### Calculated values of lattice parameter a and density across crystals with the Heusler structure

Using SevenNet-l3i5 as implemented in SevenNet 0.13.0, we computed the lattice parameter a and density of 7 crystals with the Heusler structure. The table below summarizes these values. No calculation is needed for the mean atomic mass, which follows from the formula of each crystal.

<table>
<tr><th>crystal</th><th>a (Å)</th><th>mean atomic mass (u)</th><th>density (g/cm³)</th></tr>
<tr><td>BeCo2Si</td><td>5.362</td><td>38.74</td><td>6.676</td></tr>
<tr><td>VCo2Si</td><td>5.675</td><td>49.22</td><td>7.155</td></tr>
<tr><td>Zn2FeSi</td><td>6.097</td><td>53.67</td><td>6.293</td></tr>
<tr><td>MnGaFe2</td><td>4.044</td><td>59.09</td><td>8.399</td></tr>
<tr><td>MnGaCo2</td><td>5.719</td><td>60.63</td><td>8.613</td></tr>
<tr><td>VNi2Sn</td><td>6.045</td><td>71.76</td><td>8.630</td></tr>
<tr><td>Ni2PtSn</td><td>6.090</td><td>107.79</td><td>12.679</td></tr>
</table>

Among these crystals, Ni2PtSn has the highest density at 12.679 g/cm³, while Zn2FeSi has the lowest at 6.293 g/cm³. The mean atomic mass and the density largely move together, so a higher mean atomic mass mostly comes with a higher density. The trend does not hold for Zn2FeSi and BeCo2Si. Although the mean atomic mass of Zn2FeSi, 53.67 u, is higher than that of BeCo2Si, 38.74 u, its density is lower, at 6.293 g/cm³ against 6.676 g/cm³. The atoms of Zn2FeSi take up more space than those of BeCo2Si, at 14.2 Å³ compared with 9.6 Å³, and this outweighs their greater mass, making Zn2FeSi the less dense crystal. The mean density is 6.708 g/cm³ among the 3 crystals that contain silicon and 9.580 g/cm³ among the rest.